### Calculated mean nearest-neighbour distance, formation energy and density of crystals with the rock-salt structure that contain selenium

Calculations with SevenNet-l3i5 in SevenNet give the mean nearest-neighbour distance, formation energy and density of 11 crystals with the rock-salt structure that contain selenium, collected in the table.

| crystal | mean nearest-neighbour distance (Å) | formation energy (eV/atom) | density (g/cm³) |
|---|---|---|---|
| BaSe | 3.34 | −2.0621 | 4.8 |
| SrSe | 3.15 | −2.0635 | 4.4 |
| PbSe | 3.11 | −0.5711 | 7.9 |
| LaSe | 3.05 | −2.0019 | 6.4 |
| SnSe | 3.03 | −0.4325 | 5.9 |
| CaSe | 2.98 | −2.0226 | 3.7 |
| InSe | 2.97 | −0.4324 | 6.2 |
| YSe | 2.89 | −1.7650 | 5.8 |
| MgSe | 2.75 | −1.2148 | 4.1 |
| PdSe | 2.66 | −0.2193 | 8.1 |
| CuSe | 2.56 | −0.0580 | 7.0 |

In most cases, the formation energy is lower where the mean nearest-neighbour distance is larger. The trend does not hold for PbSe and CaSe. Although the mean nearest-neighbour distance of PbSe is larger (3.11 Å versus 2.98 Å), its formation energy, −0.5711 eV/atom, is higher than that of CaSe, −2.0226 eV/atom.